Calculations with vdW-DF-C09 in SIESTA 5.4.2 give the lattice parameter c, lattice parameter b and density of states near the Fermi level for the 7 crystals of space group Pmm2 that contain copper in the table below.

| crystal | c (Å) | b (Å) | DOS within 0.2 eV of the Fermi level (states/eV per atom) |
|---|---|---|---|
| Cu3Au3Sn2 | 5.2148 | 5.86 | 0.27 |
| Cu3Ag3Sn2 | 4.9892 | 5.80 | 0.27 |
| In2CuAg4Pd | 5.1339 | 5.66 | 0.32 |
| In2NiCuAg4 | 5.0903 | 5.61 | 0.39 |
| TiAlCu6 | 4.5021 | 5.08 | 0.45 |
| Nb3AlCuMo3 | 4.9935 | 5.03 | 1.09 |
| Co2NiCu | 4.2617 | 4.06 | 1.09 |

On the whole, the lattice parameter b is larger where the lattice parameter c is larger, although this is a tendency and not a strict rule. In2NiCuAg4 and Cu3Ag3Sn2 go against the tendency. Although the lattice parameter c of In2NiCuAg4 is larger (5.0903 Å versus 4.9892 Å), its lattice parameter b is smaller than that of Cu3Ag3Sn2 (5.61 Å versus 5.80 Å).